Elastic constant C33, Debye temperature and Young's modulus of crystals that contain tellurium

This table holds calculated elastic constant C33, Debye temperature and Young's modulus for 13 crystals that contain tellurium. The method was MACE-MPA-0+D3(BJ), run in MACE. Calculations like these do not tell us whether every crystal here can be made. Some exist only on paper.

```
crystal,structure,C33 (GPa),elastic Debye temperature (K),Young's modulus (GPa)
ZrSiTe,P4/nmm,116.95,406.0,184
Zn2Cd2TeSe2S,P3m1,98.99,199.1,45
Zn3Hg3Te5Se,P3m1,83.14,158.7,41
HgZnTe2,R3m,82.68,159.3,42
Zn2Cd2Te3Se,R3m,82.47,173.8,40
MgZnCdTe3,P3m1,76.41,172.7,37
SrCa2Te3,P-3m1,63.93,243.0,63
BiPTe2,P3m1,53.05,153.9,39
Ag2HgSiTe4,I-42m,48.21,136.0,29
CsLaTe2,R-3m,41.79,163.6,39
NaLaTe2,R-3m,38.20,192.1,45
Li2HgSiTe4,I-42m,36.92,144.3,25
Li3NbTe3Se,R3m,18.69,140.2,18
```

The highest Young's modulus belongs to ZrSiTe, with 184 GPa. The lowest Young's modulus belongs to Li3NbTe3Se, with 18 GPa. Compare the Debye temperature with the Young's modulus. In most cases the crystal whose Debye temperature is higher also has the higher Young's modulus. MgZnCdTe3 and Zn3Hg3Te5Se break the pattern. With 172.7 K against 158.7 K, MgZnCdTe3 has the higher Debye temperature. Its Young's modulus of 37 GPa is lower than the 41 GPa of Zn3Hg3Te5Se. The same happens with Zn2Cd2Te3Se and HgZnTe2. Of the two, Zn2Cd2Te3Se has the higher Debye temperature: 173.8 K as against 159.3 K. But the Young's modulus of Zn2Cd2Te3Se is lower than that of HgZnTe2, at 40 GPa as against 42 GPa. Take the averages. The 3 crystals that contain silicon come to 79 GPa in Young's modulus, and the rest to 41 GPa.